The table lists 16 point defects in crystals that contain scandium with their maximum atomic spin moment and gap between filled and empty levels. Every value comes from my LDA calculations in VASP. I should mention that the geometries were relaxed beforehand with r2SCAN.

| crystal | crystal structure | defect | max. spin moment of an atom (μB) | gap between filled and empty levels (eV) |
|---|---|---|---|---|
| ScBiSO2 | P-6m2 | N-doped, cell of 30 atoms | 0.480 | 0.20 |
| Sc2AlInO6 | R3 | In vacancy, cell of 39 atoms | 0.450 | 0.27 |
| ScInSi2O7 | C2 | Sc interstitial, cell of 34 atoms | 0.401 | 0.31 |
| YScSiO5 | C2 | Cl-doped, cell of 32 atoms | 0.347 | 0.15 |
| ScAl2N3 | Cm | F interstitial, cell of 37 atoms | 0.332 | 0.26 |
| ScInN2 | Pmn2_1 | C-doped, cell of 32 atoms | 0.332 | 0.13 |
| MgSc2GeO6 | P2_1/c | P-doped, cell of 40 atoms | 0.314 | 0.49 |
| YScTa2O8 | P2 | H interstitial, cell of 25 atoms | 0.290 | 0.07 |
| YScSi2O7 | C2 | Bi-doped, cell of 33 atoms | 0.285 | 0.32 |
| LuScB2O6 | R-3 | Lu vacancy, cell of 39 atoms | 0.255 | 0.00 |
| Sc3Al4GaN8 | Cm | N vacancy (site 4 of 8), cell of 31 atoms | 0.172 | 0.05 |
| ScAsO4 | I4_1/amd | 25% Si | 0.162 | 0.00 |
| YSc4N5 | C2/m | Sc vacancy (site 1 of 2), cell of 29 atoms | 0.136 | 0.00 |
| ScTaO4 | P2/c | 25% Hf | 0.105 | 0.00 |
| ScAl2InS6 | R3 | Hg-doped, cell of 40 atoms | 0.083 | 0.00 |
| ScNbO4 | P2/c | Ca-doped, cell of 24 atoms | 0.074 | 0.00 |

The 3 crystals that contain silicon have a mean gap between filled and empty levels of 0.26 eV. For the others it is 0.11 eV. Where the gap between filled and empty levels is larger, the maximum atomic spin moment is mostly larger as well. An exception I noticed is P-doped MgSc2GeO6: its gap between filled and empty levels of 0.49 eV is above the 0.20 eV of N-doped ScBiSO2, but its maximum atomic spin moment, 0.314 μB, is smaller than the 0.480 μB I get for N-doped ScBiSO2. I see this again for Bi-doped YScSi2O7 against Cl-doped YScSiO5. The values of 0.32 eV and 0.15 eV make Bi-doped YScSi2O7 the one with the larger gap between filled and empty levels, whereas its maximum atomic spin moment, at 0.285 μB, is smaller than the value for Cl-doped YScSiO5, 0.347 μB.